**The maximum atomic spin moments of crystals that contain caesium from calculations**

For 13 crystals that contain caesium, we compute the maximum atomic spin moments with r2SCAN, using VASP 6.6.1, and collect the results in the table below. Before these calculations, we relax the crystal structures with PBE+U. Unlike the other columns, the mean atomic mass is not a calculated result but follows from the formula.

```
crystal      structure  mean atomic mass (u)  max. spin moment of an atom (μB)
Cs2ZrMn3F12       R-3m                  41.7                              4.62
Cs4MnSn2O7         P-1                  66.9                              4.47
CsTlFeF6          Imma                  56.3                              3.88
Cs2FeCoF6        P-3m1                  49.5                              3.80
CsBe3FeF9           P1                  27.6                              3.73
CsLi3Fe4F12         Pm                  30.3                              3.69
Cs2V2Cr2O9          P1                  41.0                              2.89
Cs4MgCo3F12      Im-3m                  48.0                              2.78
CsRb2Co3F9          C2                  43.4                              2.78
CsNaCoO2          Cccm                  49.4                              2.51
Cs2Ni2As2O7       Imm2                  49.6                              1.86
CsVZnF6           Imma                  40.4                              1.86
Cs4Ni3HgF12       Cmmm                  56.8                              1.77
```

The maximum atomic spin moment ranges from 1.77 μB for Cs4Ni3HgF12 up to 4.62 μB for Cs2ZrMn3F12. We find no clear connection between the maximum atomic spin moment and the mean atomic mass of these crystals. The 4 crystals that contain iron have a mean maximum atomic spin moment of 3.77 μB, while the others average 2.84 μB. With a maximum atomic spin moment of 3.80 μB for Cs2FeCoF6 and 3.73 μB for CsBe3FeF9, the two crystals are almost equal in this respect, yet the mean atomic mass is 49.5 u for Cs2FeCoF6 and 27.6 u for CsBe3FeF9.